The Debye temperature, minimum optical phonon frequency, elastic constant C33 and elastic constant C13 of 9 crystals that contain phosphorus are shown below. They were computed with MACE at the MACE-MPA-0 level.

```
crystal      structure  elastic Debye temperature (K)  min. optical phonon at Γ (cm⁻¹)  C33 (GPa)  C13 (GPa)
Na3Bi2PS6        P-3m1                         285.60                           -244.3      58.61         22
Rb4ZnAsP           R3m                         130.43                             32.6      32.01          8
Al3In2As3P2        R3m                         313.02                             37.6     133.40         42
In2BAsP2         I-4m2                         223.21                             40.2     119.41         68
In4AsP3           R-3m                         278.38                             54.2     107.50         56
Y2PTe2Se         P-3m1                         241.75                             57.9     101.23         56
Ga2CuPS2         I-4m2                         337.09                             70.6      88.46         58
NbP             I4_1md                         538.80                            138.7     295.53        128
ScZn2PN4           I-4                         557.43                            144.3     225.56        119
```

Most crystals with a higher elastic constant C33 also show a higher elastic constant C13. The tendency does not hold for Al3In2As3P2 and Ga2CuPS2. The elastic constant C33 of Al3In2As3P2 is higher: 133.40 GPa against 88.46 GPa. But its elastic constant C13 is lower: 42 GPa against 58 GPa. NbP has the highest elastic constant C33 in the table (295.53 GPa). The lowest belongs to Rb4ZnAsP (32.01 GPa).

In the table, a negative phonon frequency stands for an imaginary frequency. An imaginary frequency means that the structure is not stable in this form.